Minimum direct gaps for crystals of four elements

The table lists the minimum direct gaps of 13 crystals of four elements, calculated with r2SCAN+D3(BJ) in VASP. The crystal structures were relaxed beforehand with PBE+D3(BJ). The mean atomic mass is not a calculated result. It follows from the formula.

```
crystal               mean atomic mass (u)  minimum direct gap (eV)
Sb2As2Te3Se3 (Cm)                      101                    0.270
In8TeSe6S (R3m)                         97                    0.718
ZnCdTeSe (Pmm2)                         96                    0.831
Al2Ga5InTe8 (P3m1)                      96                    1.022
Al2Ga5InSe8 (P3m1)                      72                    1.313
Ga3InSe2S2 (P3m1)                       68                    1.377
AlInCdS4 (R3m)                          55                    1.378
Al4TeSe2S (P3m1)                        53                    1.823
Al2Ga5InS8 (P3m1)                       48                    1.837
CaZnSn2O4 (P4mm)                        51                    2.012
MgPbI2Br2 (Pmm2)                       108                    2.917
Al2GaB3N6 (Amm2)                        20                    3.559
Ca3Ga2Cl2O5 (I4/mmm)                    34                    4.075
```

Sorting by minimum direct gap roughly reverses the order by mean atomic mass: a larger minimum direct gap mostly goes with a lower mean atomic mass. MgPbI2Br2 and Al2Ga5InSe8 break the pattern. MgPbI2Br2 has the larger minimum direct gap, 2.917 eV to 1.313 eV, but its mean atomic mass is higher, 108 u to 72 u. Among the 5 crystals that contain tellurium, the minimum direct gap averages 0.933 eV. The other crystals average 2.308 eV.